## Comparing gap between filled and empty levels and maximum atomic spin moment across point defects in crystals that contain silicon

The table lists 10 point defects in crystals that contain silicon together with their gap between filled and empty levels and maximum atomic spin moment. All values were calculated with r2SCAN+D3(BJ) in VASP. The atomic positions and cell shapes had already been relaxed with r2SCAN. The present calculations start from those structures.

```json
[
  {"crystal": "Si5GeN8", "crystal structure": "R-3m", "defect": "C-doped, cell of 28 atoms", "gap between filled and empty levels (eV)": 0.000, "max. spin moment of an atom (μB)": 0.345},
  {"crystal": "Mg4SiGeO8", "crystal structure": "P3m1", "defect": "Mg vacancy (site 1 of 2), cell of 27 atoms", "gap between filled and empty levels (eV)": 0.000, "max. spin moment of an atom (μB)": 0.357},
  {"crystal": "Si3Sn3N8", "crystal structure": "Pm", "defect": "Al-doped, cell of 28 atoms", "gap between filled and empty levels (eV)": 0.000, "max. spin moment of an atom (μB)": 0.136},
  {"crystal": "SiGe3Sn2N8", "crystal structure": "R3m", "defect": "Ge vacancy, cell of 27 atoms", "gap between filled and empty levels (eV)": 0.000, "max. spin moment of an atom (μB)": 0.556},
  {"crystal": "BeSiAs2", "crystal structure": "I-42d", "defect": "As vacancy, cell of 31 atoms", "gap between filled and empty levels (eV)": 0.138, "max. spin moment of an atom (μB)": 0.136},
  {"crystal": "Si3Ge2SnN8", "crystal structure": "C2", "defect": "Ge vacancy, cell of 27 atoms", "gap between filled and empty levels (eV)": 0.605, "max. spin moment of an atom (μB)": 0.567},
  {"crystal": "Mg2SiSnN4", "crystal structure": "Pc", "defect": "N vacancy (site 1 of 4), cell of 31 atoms", "gap between filled and empty levels (eV)": 0.640, "max. spin moment of an atom (μB)": 0.142},
  {"crystal": "SiO2", "crystal structure": "Fddd", "defect": "Si vacancy, cell of 35 atoms", "gap between filled and empty levels (eV)": 0.711, "max. spin moment of an atom (μB)": 0.863},
  {"crystal": "MgSiAs2O8", "crystal structure": "Amm2", "defect": "H interstitial, cell of 25 atoms", "gap between filled and empty levels (eV)": 0.755, "max. spin moment of an atom (μB)": 0.225},
  {"crystal": "Ge2SiN4", "crystal structure": "I-42d", "defect": "N interstitial, cell of 29 atoms", "gap between filled and empty levels (eV)": 0.851, "max. spin moment of an atom (μB)": 0.355}
]
```

A useful pair is the Ge vacancy in SiGe3Sn2N8 and the Ge vacancy in Si3Ge2SnN8. Their maximum atomic spin moment is almost equal (0.556 μB and 0.567 μB), but the gap between filled and empty levels is 0.000 eV for the Ge vacancy in SiGe3Sn2N8 and 0.605 eV for the Ge vacancy in Si3Ge2SnN8. Put the maximum atomic spin moment column next to the gap between filled and empty levels column and no pattern appears. In this set there is no clear link between them.